## Volume per atom, shear modulus and maximum zone-centre phonon frequency without LO shift of crystals of space group Pmm2

Calculations with PET-OMAD-S in UPET 0.3.1 gave volume per atom, shear modulus and maximum zone-centre phonon frequency without LO shift for 15 crystals of space group Pmm2. The results are listed below.

```
crystal      volume per atom (Å³)  shear modulus (GPa)  max. phonon at Γ, no LO shift (cm⁻¹)
Ag3Au3Sn2                  18.771                 13.8                                 175.7
CdAg5Ge2                   17.294                 16.1                                 175.1
Cd3AsP                     24.138                 20.3                                 236.1
Ge5Sn7                     29.556                 22.1                                 227.6
AlAg6Sb                    17.442                 30.4                                 215.4
In3BAs2P2                  22.487                 33.4                                 574.6
Si5GeSn2                   23.524                 34.7                                 462.4
AlIn3SbN3                  17.806                 37.4                                 572.8
HfVSiGe                    15.558                 43.5                                 355.6
Si7Ge5                     21.008                 46.4                                 475.8
GeSn6C5                    17.549                 65.0                                 634.2
Ti3NbSi2Ge2                15.342                 73.2                                 412.0
W5MoN6                     10.068                115.8                                 527.5
PtRuW2                     14.769                135.9                                 203.1
Ta2NbVC4                   10.495                159.1                                 714.1
```

Sorted by shear modulus, the crystals show a mostly falling volume per atom. A crystal with a higher shear modulus usually has a smaller volume per atom. Compare Si5GeSn2 and CdAg5Ge2. For Si5GeSn2, the shear modulus is 34.7 GPa, for CdAg5Ge2 it is 16.1 GPa. So the shear modulus of Si5GeSn2 is higher. But the volume per atom of Si5GeSn2, 23.524 Å³, is larger than that of CdAg5Ge2, 17.294 Å³. Whether all these crystals can be made is not shown by this kind of calculation. Some are known only on paper.